For 12 sulfur-doped crystals, density of states near the Fermi level and change in volume per atom were calculated with r2SCAN+D3(BJ) in the unnamed code and are given in the table.

| crystal | crystal structure | defect | DOS within 0.4 eV of the Fermi level (states/eV per atom) | change in volume (%) |
|---|---|---|---|---|
| Sb8Se3 | R-3m | S-doped, cell of 33 atoms | 0.15 | -0.56 |
| HfC | rock salt | S-doped, cell of 54 atoms | 0.13 | 1.39 |
| Pt5Te2Se8 | P-3m1 | S-doped, cell of 45 atoms | 0.27 | -0.15 |
| AlP | NiAs type | S-doped, cell of 48 atoms | 0.08 | 0.09 |
| ZrHfTe2Se2 | P2/m | S-doped, cell of 24 atoms | 0.12 | -1.22 |
| CdSn5O6 | Pmm2 | S-doped, cell of 24 atoms | 0.09 | 5.28 |
| In3Se4 | R-3m | S-doped, cell of 28 atoms | 0.17 | -0.71 |
| TiSe2 | CdI2 type | S-doped, cell of 27 atoms | 0.23 | -0.59 |
| VO2 | P4_2/mnm | S-doped, cell of 24 atoms | 0.24 | 12.14 |
| Bi3Se4 | R-3m | S-doped, cell of 28 atoms | 0.35 | -0.72 |
| La2BiO2 | I4/mmm | S-doped, cell of 25 atoms | 0.18 | 3.63 |
| Re2C | P6_3/mmc | S-doped, cell of 24 atoms | 0.26 | 2.70 |

The data gave no sign of a clear link between density of states near the Fermi level and change in volume per atom. The change in volume per atom ranged from -1.22 % for S-doped ZrHfTe2Se2 to 12.14 % for S-doped VO2.